Computed volume per atom, density and density of states near the Fermi level for crystals of two elements

Listed below are the volume per atom, density and density of states near the Fermi level of 6 crystals of two elements. All values are calculated, with MS2 as the method and GPAW as the program.

| crystal | structure | volume per atom (Å³) | density (g/cm³) | DOS within 0.2 eV of the Fermi level (states/eV per atom) |
|---|---|---|---|---|
| AgAu | R-3m | 16.93 | 14.95 | 0.3 |
| YB6 | Pm-3m | 9.70 | 3.76 | 0.1 |
| Al2Cu | antifluorite | 15.74 | 4.13 | 0.3 |
| Cu3Pd | Cu3Au type | 12.21 | 10.10 | 0.4 |
| TaPt | P4/mmm | 15.81 | 19.74 | 0.5 |
| Rh2Sb | antifluorite | 17.79 | 10.19 | 0.4 |

Crystals with a larger volume per atom tend to have a higher density as well, although the relation is not strict. One departure from the trend concerns Rh2Sb and TaPt. With a volume per atom of 17.79 Å³, Rh2Sb lies above TaPt at 15.81 Å³, but its density, 10.19 g/cm³, is lower than that of TaPt, 19.74 g/cm³. The density is given by the mean atomic mass divided by the volume per atom. With mass in u and volume in Å³, this is converted to g/cm³ by a factor of 1.6605.